The bulk modulus, formation energy and transverse speed of sound of 19 crystals of space group C2 that contain phosphorus were calculated with UPET 0.3.1 at the PET-OMAD-S level and are collected in the table.

| crystal | bulk modulus (GPa) | formation energy (eV/atom) | transverse speed of sound (km/s) |
|---|---|---|---|
| Ta3Nb3P4N2 | 221.25 | -0.90 | 3.40 |
| Ta4AsP3 | 197.37 | -0.91 | 2.99 |
| TaNbP2 | 189.06 | -1.07 | 3.34 |
| Ta4As3P | 185.78 | -0.70 | 2.79 |
| TaNb3P4 | 182.94 | -1.08 | 3.53 |
| Nb3AsP2 | 169.69 | -0.98 | 3.49 |
| Nb6As5P | 159.50 | -0.80 | 3.15 |
| Ga4Cu2P2SeS3 | 78.88 | -0.51 | 2.79 |
| Al4GaInAs2P4 | 74.34 | -0.44 | 3.25 |
| Ga4Cu2P2Se3S | 73.94 | -0.46 | 2.61 |
| Zn4SiSn3P8 | 73.77 | -0.21 | 3.01 |
| Al3Ga6In2SbP12 | 71.51 | -0.30 | 2.62 |
| Ga6SbAs2P3 | 67.89 | -0.30 | 2.85 |
| Zn2Sn2SbP3 | 62.32 | -0.12 | 2.49 |
| In7As2P5 | 61.63 | -0.20 | 2.43 |
| Mg2Ge2SbAs2P | 53.30 | -0.19 | 2.32 |
| Zn2Sn2Sb3P | 49.95 | -0.05 | 2.02 |
| Cd4P6ICl | 46.69 | -0.32 | 2.18 |
| CdHgAs2P2 | 43.41 | 0.01 | 1.79 |

The highest bulk modulus belongs to Ta3Nb3P4N2 (221.25 GPa), the lowest bulk modulus to CdHgAs2P2 (43.41 GPa). The formation energy generally runs against the bulk modulus: where one is higher, the other is usually lower. The tendency does not hold for Ta3Nb3P4N2 against TaNb3P4: the bulk modulus is higher for Ta3Nb3P4N2 (221.25 GPa against 182.94 GPa), whereas its formation energy is higher (-0.90 eV/atom against -1.08 eV/atom). Zn2Sn2SbP3 and Cd4P6ICl go against the tendency too. Although the bulk modulus of Zn2Sn2SbP3 (62.32 GPa) is higher than that of Cd4P6ICl (46.69 GPa), the formation energy of Zn2Sn2SbP3 (-0.12 eV/atom) is higher than that of Cd4P6ICl (-0.32 eV/atom).